# Table: ionisation energy, electron affinity and band gap of films that contain oxygen

The table lists ionisation energy, electron affinity and band gap for 9 films that contain oxygen, calculated with LDA in GPAW. The crystal structures had been relaxed with PBEsol before these calculations.

\begin{tabular}{lrrrrr}
\hline
crystal & crystal structure & film & ionisation energy (eV) & electron affinity (eV) & band gap (eV) \\
\hline
SiO2(100) & rutile & 8.4 Å & 8.781 & 4.190 & 4.591 \\
TiGe2O6(001) & C2 & 11.6 Å & 8.623 & 5.128 & 3.494 \\
AlGaO3(100) & C2/m & 17.7 Å & 7.548 & 4.420 & 3.127 \\
Al2O3(0001) & P3\_121 & 8.3 Å & 7.331 & 3.894 & 3.437 \\
LiGaO2(100) & Pna2\_1 & 5.4 Å & 6.303 & 2.857 & 3.447 \\
In4Te3O3(010) & Cm & 4.2 Å & 5.673 & 4.184 & 1.490 \\
AgBiO2(010) & C2/m & 3.5 Å & 5.140 & 3.290 & 1.850 \\
MgCu2O3(100) & Pmmn & 8.0 Å & 4.838 & 4.655 & 0.183 \\
Cu2O(111) & Pn-3m & 9.8 Å & 4.827 & 4.213 & 0.615 \\
\hline
\end{tabular}

SiO2(100) has the largest band gap (4.591 eV), MgCu2O3(100) the smallest (0.183 eV). The ionisation energy and the band gap tend to rise together, with some exceptions. AlGaO3(100) and LiGaO2(100) run against this: AlGaO3(100) has the higher ionisation energy (7.548 eV against 6.303 eV), yet its band gap is smaller, 3.127 eV against 3.447 eV.